This page collects the net spin moment per atom and density of states near the Fermi level of 6 crystals of three elements, as calculated with PBEsol in Quantum ESPRESSO 7.5. Structures were not relaxed in these runs but taken from a prior relaxation with PBE+D3(BJ). The mean atomic mass is not a calculated result. It follows directly from the chemical formula.

| crystal | net moment per atom (μB) | DOS within 0.2 eV of the Fermi level (states/eV per atom) | mean atomic mass (u) |
|---|---|---|---|
| VInSe4 (P2/m) | 0.1 | 0.552 | 80 |
| ReWSe4 (P-6m2) | 0.0 | 0.554 | 114 |
| Re2Te3Se (P3m1) | 0.1 | 0.957 | 139 |
| LiTi3O6 (P-3m1) | 0.1 | 0.537 | 25 |
| ReTeSe (P-6m2) | 0.1 | 0.909 | 131 |
| VMoS4 (P-6m2) | 0.1 | 0.327 | 46 |

There is a general tendency here: where the mean atomic mass is higher, the density of states near the Fermi level is usually higher as well. This does not hold for VMoS4 and LiTi3O6. The mean atomic mass of VMoS4 is higher (46 u against 25 u), but its density of states near the Fermi level of 0.327 states/eV per atom is lower than the 0.537 states/eV per atom of LiTi3O6. The 3 crystals that contain rhenium have a mean density of states near the Fermi level of 0.807 states/eV per atom, compared with 0.472 states/eV per atom for the rest.